**Maximum atomic spin moment and gap between filled and empty levels in point defects in crystals that contain germanium, calculated values**

The table holds 6 point defects in crystals that contain germanium. It lists their maximum atomic spin moment and gap between filled and empty levels. VASP was used to compute these with HSE06.

```
crystal	crystal structure	defect	max. spin moment of an atom (μB)	gap between filled and empty levels (eV)
GeS2	I-42d	Br-doped, cell of 48 atoms	0.15	1.0
Zr3GeO8	I-42m	P-doped, cell of 24 atoms	0.33	1.6
GeO2	P3_121	16.7% Ni	2.11	1.2
GeSe2	I-42d	I-doped, cell of 48 atoms	0.12	0.7
Si5GeN8	I-4	N interstitial, cell of 29 atoms	0.39	2.0
MgGeN2	Pna2_1	Bi-doped, cell of 32 atoms	0.22	1.0
```

GeO2 with 16.7% Ni has the largest maximum atomic spin moment in the table, at 2.11 μB. I-doped GeSe2 has the smallest, at 0.12 μB. The maximum atomic spin moment mostly grows with the gap between filled and empty levels. A few crystals may break this pattern. An exception: P-doped Zr3GeO8 has a gap between filled and empty levels of 1.6 eV, above the 1.2 eV of GeO2 with 16.7% Ni. Its maximum atomic spin moment, 0.33 μB, is smaller than the 2.11 μB of GeO2 with 16.7% Ni.